In this exercise we work with 10 crystals of space group P3m1, whose density of states near the Fermi level and formation energy were computed at the PBEsol level in ABINIT.

```
crystal     DOS within 0.2 eV of the Fermi level (states/eV per atom)  formation energy (eV/atom)
Ga3BiSbP                                                         0.10                       -0.07
SnC7                                                             0.14                        0.90
Ge7Pb                                                            0.15                        0.13
Si3Ge2PbC2                                                       0.19                        0.20
BSbP2                                                            0.25                        0.08
SnPb7                                                            0.29                        0.30
GeSbCl                                                           0.32                       -0.06
ZrGeSnC                                                          0.53                        0.40
ZnCuO2                                                           0.67                       -0.92
Re7Mo3                                                           0.99                        0.14
```

Of all entries, SnC7 shows the highest formation energy (0.90 eV/atom), while ZnCuO2 shows the lowest (-0.92 eV/atom). Comparing density of states near the Fermi level with formation energy row by row, no consistent pattern appears. If only the 3 crystals that contain tin are taken, the mean formation energy is 0.53 eV/atom. Without them it is -0.07 eV/atom.